Tabulated are calculated outward shift of the neighbours, maximum shift of a host atom and density of states near the Fermi level (r2SCAN, VASP 6.6.1) for 11 point defects in crystals that contain palladium.

```
crystal    crystal structure                                                       defect  mean outward shift of neighbours (Å)  max. shift of a host atom (Å)  DOS within 0.4 eV of the Fermi level (states/eV per atom)
CoNiPdSi6               P3m1                          Pd-on-Ni antisite, cell of 36 atoms                                   0.1                            0.2                                                      0.168
Ga7Pd3                 Im-3m                          Ga-on-Pd antisite, cell of 40 atoms                                   0.1                            0.2                                                      0.201
Ag6AuPd               P4/mmm                          Au-on-Pd antisite, cell of 32 atoms                                   0.0                            0.0                                                      0.238
Al3Pd2                 P-3m1                                 Pd vacancy, cell of 29 atoms                                   0.0                            0.1                                                      0.256
TiPd5Si               P4/mmm                          Pd-on-Si antisite, cell of 28 atoms                                   0.1                            0.1                                                      0.318
Pd6Si2Ge               P-62m                                 Si vacancy, cell of 26 atoms                                   0.0                            1.7                                                      0.327
MgPd               CsCl type                          Pd-on-Mg antisite, cell of 32 atoms                                   0.0                            0.1                                                      0.352
Al2Pd3                I4/mmm                                 Al vacancy, cell of 24 atoms                                   0.0                            0.1                                                      0.354
PdPtSi                 I-4m2                          Pd-on-Pt antisite, cell of 24 atoms                                   0.0                            0.0                                                      0.403
PdPtGe                 P-62m  Pt-on-Ge antisite (next to 3 Pd and 6 Pt), cell of 27 atoms                                   0.1                            0.2                                                      0.452
Y3Pd4                    R-3             Y-on-Pd antisite (site 2 of 3), cell of 28 atoms                                   0.3                            0.4                                                      0.551
```

The density of states near the Fermi level is highest for the Y-on-Pd antisite in Y3Pd4, at 0.551 states/eV per atom, and lowest for the Pd-on-Ni antisite in CoNiPdSi6, at 0.168 states/eV per atom. The density of states near the Fermi level appears unrelated to the maximum shift of a host atom within this set.